**Crystals that contain tantalum: densities of states near the Fermi level**

Listed here are densities of states near the Fermi level for 6 crystals that contain tantalum. They were obtained from calculations with VASP 6.6.1 at the rSCAN level. Geometry relaxation had been carried out with r2SCAN and was not repeated here. The column of mean atomic mass is included for reference and is determined by composition alone.

```
crystal            mean atomic mass (u)  DOS within 0.2 eV of the Fermi level (states/eV per atom)
Ti2TaMoSi4 (Pmm2)                 60.62                                                       0.47
TaNb2N3 (P-3m1)                   68.13                                                       0.44
Ta2NbAl6 (C222)                   68.52                                                       0.64
TiTaPb2O6 (Fm-3m)                 73.92                                                       0.30
TaAl3Ru2 (P4mm)                   77.34                                                       0.33
Ta2NbC3 (P-62m)                   81.81                                                       0.56
```

The density of states near the Fermi level ranges from 0.30 states/eV per atom for TiTaPb2O6 to 0.64 states/eV per atom for Ta2NbAl6. Sorting the crystals by mean atomic mass gives no systematic ordering of the density of states near the Fermi level. TaNb2N3 and Ta2NbAl6 have nearly the same mean atomic mass (68.13 u and 68.52 u) but clearly different densities of states near the Fermi level (0.44 states/eV per atom and 0.64 states/eV per atom). For the 3 crystals in the table that contain niobium, the density of states near the Fermi level averages 0.55 states/eV per atom. The remaining crystals average 0.37 states/eV per atom.